# Computed surface energy and mean nearest-neighbour distance for a set of films with (311) faces

Calculations with PET-MAD-S 1.6 in UPET supply the surface energy and mean nearest-neighbour distance of the 10 films with (311) faces gathered in the following table.

<table>
<tr><th>crystal</th><th>crystal structure</th><th>film</th><th>surface energy (J/m²)</th><th>mean nearest-neighbour distance (Å)</th></tr>
<tr><td>Al2Pd(311)</td><td>antifluorite</td><td>3.6 Å</td><td>1.651</td><td>2.4165</td></tr>
<tr><td>Cu(311)</td><td>fcc</td><td>9.7 Å</td><td>1.862</td><td>2.4681</td></tr>
<tr><td>Ag(311)</td><td>fcc</td><td>9.8 Å</td><td>1.095</td><td>2.8385</td></tr>
<tr><td>Ru(311)</td><td>fcc</td><td>6.9 Å</td><td>3.027</td><td>2.5497</td></tr>
<tr><td>Rh(311)</td><td>fcc</td><td>4.6 Å</td><td>2.681</td><td>2.4593</td></tr>
<tr><td>Ta(311)</td><td>bcc</td><td>3.5 Å</td><td>2.880</td><td>2.6233</td></tr>
<tr><td>Mg(311)</td><td>fcc</td><td>8.1 Å</td><td>0.826</td><td>3.0917</td></tr>
<tr><td>SrF2(311)</td><td>fluorite</td><td>10.4 Å</td><td>1.023</td><td>2.3702</td></tr>
<tr><td>AuGe2(311)</td><td>fluorite</td><td>7.5 Å</td><td>0.699</td><td>2.5448</td></tr>
<tr><td>Ir(311)</td><td>fcc</td><td>6.9 Å</td><td>2.918</td><td>2.6007</td></tr>
</table>

Across these crystals, the mean nearest-neighbour distance does not follow the surface energy in any evident way. At the top of the range in mean nearest-neighbour distance stands Mg(311) with 3.0917 Å, while SrF2(311), with 2.3702 Å, sits at the bottom.